### Crystals of space group P3m1 compared by band gaps

The table lists the band gaps of 7 crystals of space group P3m1, calculated with evGW0@PBEsol in VASP. The calculations used crystal structures relaxed with r2SCAN. Unlike the other columns, the mean atomic mass is not calculated but taken from the formula.

| crystal | mean atomic mass (u) | band gap (eV) |
|---|---|---|
| MgZn2O3 | 33.84 | 3.2 |
| B3AsP2 | 28.22 | 1.8 |
| Al3InN4 | 31.47 | 2.8 |
| MgSn2O3 | 51.62 | 2.3 |
| B3Sb2As | 58.48 | 1.3 |
| GaAl3N4 | 25.84 | 5.1 |
| ScAl3N4 | 22.74 | 4.7 |

For most crystals in the table, a larger band gap corresponds to a lower mean atomic mass. One exception is MgZn2O3. Its band gap is larger than that of B3AsP2 (3.2 eV against 1.8 eV), but its mean atomic mass, 33.84 u, is higher than that of B3AsP2, 28.22 u. Of the crystals in the table, 3 contain aluminium. Their mean band gap is 4.2 eV, while that of the others is 2.1 eV. The band gap ranges from 1.3 eV for B3Sb2As to 5.1 eV for GaAl3N4.